# Results: ionisation energy, electron affinity and band gap of films with (100) faces

In the table, 8 films with (100) faces are listed together with their ionisation energy, electron affinity and band gap, obtained from AM05 calculations performed in SIESTA. These calculations start from structures relaxed with a different method, PBE.

```
crystal          crystal structure    film  ionisation energy (eV)  electron affinity (eV)  band gap (eV)
BaZrS3(100)                   Pnma  10.8 Å                     5.6                   4.698           0.89
Zn4HgTeSe4(100)               Imm2   6.3 Å                     5.4                   3.905           1.51
In5AsN4(100)                  Imm2   3.7 Å                     5.1                   3.710           1.37
Mg5TeSe3S(100)                Imm2   6.4 Å                     5.1                   3.026           2.10
ZrO2(100)                 I4_1/amd   6.0 Å                     6.4                   2.934           3.43
LiBeAs(100)                 P4/nmm   7.5 Å                     4.1                   2.787           1.30
MgZnO2(100)                   C2/m  12.9 Å                     4.9                   2.644           2.30
MgO(100)                  P4_2/mnm   5.6 Å                     5.6                   1.418           4.13
```

An inverse relation between band gap and electron affinity is observed: a larger band gap mostly goes with a smaller electron affinity. A counterexample is Zn4HgTeSe4(100), whose band gap (1.51 eV) is larger than that of LiBeAs(100) (1.30 eV) but whose electron affinity (3.905 eV) is larger than the value for LiBeAs(100) (2.787 eV). The smallest band gap was calculated for BaZrS3(100), 0.89 eV, whereas MgO(100) reaches the largest band gap in the set, 4.13 eV. Averaged over the 3 crystals that contain oxygen, the band gap is 3.29 eV. For the remaining crystals the mean is 1.43 eV.